Here are 13 crystals of space group I-4 with their transverse speed of sound and elastic constant C12. None of these numbers were measured. They come from PET-OMAD-S calculations run in UPET. The mean atomic mass is simply worked out from the chemical formula, not from the calculations. These are calculated results. They do not show whether all of the crystals can be made, and some of them exist only on paper.

| crystal | transverse speed of sound (km/s) | C12 (GPa) | mean atomic mass (u) |
|---|---|---|---|
| HfSnTe4 | 1.22 | 6.1 | 135 |
| In2CdTe4 | 1.52 | 18.4 | 122 |
| CuAgHgSiSe4 | 1.76 | 55.9 | 89 |
| ZnHgSiSe4 | 1.84 | 43.4 | 87 |
| GaAgSiSe4 | 1.87 | 18.6 | 75 |
| ZnAlGaSe4 | 2.32 | 27.0 | 68 |
| In2CdS4 | 1.95 | 22.0 | 67 |
| BeCdSi2As4 | 2.91 | 52.6 | 60 |
| MgIn2GeN4 | 3.32 | 118.2 | 48 |
| LiGaSnS4 | 2.07 | 10.7 | 46 |
| MgGa2GeN4 | 4.19 | 130.8 | 37 |
| AlPS4 | 2.59 | 2.2 | 31 |
| Li2CuPS4 | 2.58 | 32.0 | 30 |

There is a clear trend. A higher transverse speed of sound tends to come with a lower mean atomic mass. A few crystals may break it. MgIn2GeN4 and Li2CuPS4 go against the trend. The transverse speed of sound is 3.32 km/s for MgIn2GeN4 and 2.58 km/s for Li2CuPS4. But the mean atomic mass is 48 u for MgIn2GeN4 and 30 u for Li2CuPS4, so it is higher for MgIn2GeN4. A further case involves BeCdSi2As4 and LiGaSnS4. With a transverse speed of sound of 2.91 km/s, BeCdSi2As4 is ahead of LiGaSnS4, which has 2.07 km/s. But the mean atomic mass of BeCdSi2As4 comes to 60 u, and that of LiGaSnS4 to 46 u. So the mean atomic mass of BeCdSi2As4 is higher.